Table of distance to the site's neighbours, change in volume per atom and density of states near the Fermi level for point defects in crystals that contain vanadium

I computed the distance to the site's neighbours, change in volume per atom and density of states near the Fermi level of 12 point defects in crystals that contain vanadium at the r2SCAN level with VASP, and the table below summarizes the values.

| crystal | crystal structure | defect | mean distance to neighbours (Å) | change in volume (%) | DOS within 0.4 eV of the Fermi level (states/eV per atom) |
|---|---|---|---|---|---|
| V2AlC | P6_3/mmc | B-doped, cell of 32 atoms | 2.0483 | 0.6 | 0.5 |
| VN | NiAs type | 25% O | 2.1112 | 1.3 | 0.5 |
| NbVN2 | P-6m2 | 11.1% Ta | 2.1959 | 0.0 | 0.2 |
| Ta2VC3 | I4/mmm | 25% Sc | 2.2176 | 0.6 | 0.4 |
| TaVC | P-3m1 | Zr-doped, cell of 24 atoms | 2.2321 | 3.0 | 0.4 |
| VB2 | P6/mmm | 12.5% W | 2.3322 | 1.7 | 0.4 |
| Ti2NbVSi8 | Pmm2 | 12.5% Ge | 2.6332 | 1.7 | 0.4 |
| TiVSi4 | P2_1/m | W-doped, cell of 24 atoms | 2.6573 | 1.0 | 0.4 |
| V3Ir | Pm-3n | 12.5% Pt | 2.6806 | 0.2 | 0.8 |
| HfVSi | P4/nmm | 25% Zr | 2.7327 | 0.8 | 0.5 |
| V3Pd | Pm-3n | 16.7% Mo | 2.8054 | 2.3 | 1.2 |
| LaVGe3 | P6_3/mmc | K-doped, cell of 30 atoms | 3.1652 | 0.2 | 0.4 |

The densities of states near the Fermi level show no clear dependence on the distances to the site's neighbours in this table. Averaged over the 3 crystals that contain carbon, the distance to the site's neighbours is 2.1660 Å. For the remaining crystals, the mean is 2.5904 Å.